Gap between filled and empty levels and maximum atomic spin moment across point defects in crystals that contain silicon

This screening covered 7 point defects in crystals that contain silicon. Their gap between filled and empty levels and maximum atomic spin moment were computed with vdW-DF in SIESTA 5.4.2 and are collected in the table. All calculations start from structures previously relaxed with PBEsol.

| crystal | crystal structure | defect | gap between filled and empty levels (eV) | max. spin moment of an atom (μB) |
|---|---|---|---|---|
| Si3N4 | P6_3/m | Si vacancy, cell of 27 atoms | 0.000 | 0.907 |
| Al2SiO5 | P-1 | Si vacancy (site 1 of 2), cell of 31 atoms | 0.252 | 0.904 |
| HfSi3O8 | C2/m | 12.5% N | 1.005 | 0.846 |
| Hf2SiGeO8 | I-4m2 | 12.5% N | 0.392 | 0.813 |
| ScInSi2O7 | C2 | 7.14% N | 0.814 | 0.754 |
| Mg2SiGeN4 | P2_1 | S-doped, cell of 32 atoms | 0.106 | 0.315 |
| ZnSiN2 | R3m | N vacancy (next to 1 Si), cell of 27 atoms | 0.115 | 0.233 |

No clear relation between maximum atomic spin moment and gap between filled and empty levels shows up in this table. If we split the table into crystals that contain oxygen and those that do not, the 4 in the first group have a mean maximum atomic spin moment of 0.829 μB and the rest a mean of 0.485 μB. The maximum atomic spin moment ranges from 0.233 μB for the N vacancy in ZnSiN2 to 0.907 μB for the Si vacancy in Si3N4.